The table collects PBEsol results from the unnamed code for the lattice parameter a and elastic constant C33 of 19 crystals of space group P3m1 that contain arsenic.

\begin{tabular}{lrr}
\hline
crystal & a (Å) & C33 (GPa) \\
\hline
Ga3SbAsP & 4.057 & 136.93 \\
In3SbAsP & 4.353 & 99.39 \\
AlIn5Sb3As3 & 4.411 & 94.60 \\
In3AsPN & 3.977 & 140.79 \\
Al6SbAs3P2 & 4.007 & 148.37 \\
Al2Ga4As3P3 & 3.914 & 169.29 \\
Mg2AsI & 4.423 & 25.97 \\
Al6SbAs4P & 4.033 & 143.80 \\
AlGaSbAs & 4.163 & 127.97 \\
Ga2SbAs & 4.170 & 120.05 \\
Ga2BSbAs2 & 3.890 & 174.85 \\
GaInAs2 & 4.140 & 129.46 \\
B3SbAsP & 3.427 & 326.40 \\
Al3Ga3SbAs5 & 4.064 & 131.88 \\
In4SbAs2P & 4.332 & 104.98 \\
AlGaIn4As6 & 4.193 & 121.34 \\
AlGa5SbAs5 & 4.045 & 141.91 \\
Al3SbAsP & 4.072 & 134.98 \\
Al3Sb2As & 4.229 & 121.37 \\
\hline
\end{tabular}

B3SbAsP has the highest elastic constant C33 in the table (326.40 GPa), and Mg2AsI has the lowest elastic constant C33 (25.97 GPa). A higher elastic constant C33 largely goes together with a smaller lattice parameter a, though not for every pair of crystals.

The tendency does not hold for Al6SbAs4P and In3AsPN. With an elastic constant C33 of 143.80 GPa, Al6SbAs4P exceeds In3AsPN (140.79 GPa) in this respect, but its lattice parameter a of 4.033 Å is larger than that of In3AsPN, which is 3.977 Å. Another exception involves Al3Sb2As and Ga2SbAs. The elastic constant C33 of Al3Sb2As is higher, at 121.37 GPa compared with 120.05 GPa, but its lattice parameter a of 4.229 Å is larger than the 4.170 Å of Ga2SbAs.